### Defect formation energy and maximum gap near the Fermi level of point defects in crystals that contain antimony

The table lists 14 point defects in crystals that contain antimony. For each, it gives the defect formation energy and maximum gap near the Fermi level. All values were calculated with r2SCAN in VASP.

| crystal | crystal structure | defect | defect formation energy (eV) | max. gap near the Fermi level (eV) |
|---|---|---|---|---|
| BiSb3Te3S3 | – | S-on-Te antisite (site 1 of 3), sheet, cell of 20 atoms | −0.1 | 0.95 |
| ScNiSb | half-Heusler | Sb-on-Sc antisite, cell of 48 atoms | 3.6 | 0.32 |
| MgSb2O6 | P4_2/mnm | O vacancy (site 2 of 2), cell of 35 atoms | 4.3 | 0.98 |
| Al4SbAs2P | P-42m | As-on-Sb antisite, cell of 64 atoms | −1.1 | 1.06 |
| ZnGeSb2 | I-42d | Zn vacancy, cell of 31 atoms | 1.5 | 0.21 |
| Bi2Sb4Te9 | – | Sb vacancy (site 1 of 4), sheet, cell of 29 atoms | 2.1 | 0.86 |
| Al4GaSb5 | Imm2 | Sb-on-Al antisite (site 1 of 2), cell of 30 atoms | 2.1 | 0.61 |
| Sb4Te3Se3 | C2/m | Se-on-Te antisite (6-fold site), cell of 30 atoms | −0.3 | 0.28 |
| InSbSe3 | – | In vacancy, sheet, cell of 34 atoms | 4.0 | 1.10 |
| ZrHf2Ni4Sb4 | I-42m | Sb-on-Hf antisite, cell of 33 atoms | 3.4 | 0.42 |
| GaSb | zinc blende | Li interstitial, cell of 33 atoms | 0.1 | 0.39 |
| ScPtSb | half-Heusler | Sc-on-Sb antisite, cell of 24 atoms | 1.7 | 0.67 |
| InAlSb2 | P3m1 | In-on-Al antisite, cell of 36 atoms | 0.0 | 0.83 |
| Al2Ga3Sb4As | Imm2 | Sb vacancy (site 1 of 4), cell of 49 atoms | 3.4 | 0.65 |

Sort the crystals by defect formation energy. The maximum gap near the Fermi level then shows no clear order. The O vacancy in MgSb2O6 has the highest defect formation energy in the table, at 4.3 eV. The As-on-Sb antisite in Al4SbAs2P has the lowest, at −1.1 eV. All defects here carry no charge. Atoms are exchanged with the pure elements.